In this exercise we look at 14 crystals of space group P6/mmm. For each one, the shear modulus and Debye temperature were calculated with MACE-MPA-0, using MACE.

```
crystal     shear modulus (GPa)  elastic Debye temperature (K)
ZrFe6Si6                 100.35                         576.41
MgCo6Si6                  91.16                         573.34
YMn6Si4Ge2                81.86                         496.48
GaCo3Ge2                  84.75                         454.45
LaMg2Al3                  37.89                         392.75
ScZn5                     52.61                         374.11
GaRh3Ge2                  68.17                         365.43
CaMg9Fe2                  20.13                         345.93
Sc                        25.84                         331.73
GaIr3Ge2                  72.29                         307.82
MgCo6Sn6                  46.37                         306.47
In2Ni3Au                  39.53                         261.15
BaLi5                      7.01                         221.78
CaZn10Cd                  18.19                         217.54
```

As a rule, shear modulus and Debye temperature move together in this table. A higher shear modulus tends to come with a higher Debye temperature, though not in every case. A departure from this is found for GaIr3Ge2 and LaMg2Al3. Although the shear modulus of GaIr3Ge2 is higher (72.29 GPa versus 37.89 GPa), its Debye temperature is lower (307.82 K versus 392.75 K). Here is one more exception to the tendency. Compare MgCo6Sn6 (shear modulus: 46.37 GPa, Debye temperature: 306.47 K) with CaMg9Fe2 (shear modulus: 20.13 GPa, Debye temperature: 345.93 K). Of the two, MgCo6Sn6 has the higher shear modulus, but its Debye temperature is lower. Going down the group in the series GaCo3Ge2 454.45 K, GaRh3Ge2 365.43 K, GaIr3Ge2 307.82 K, the Debye temperature drops steadily from one crystal to the next.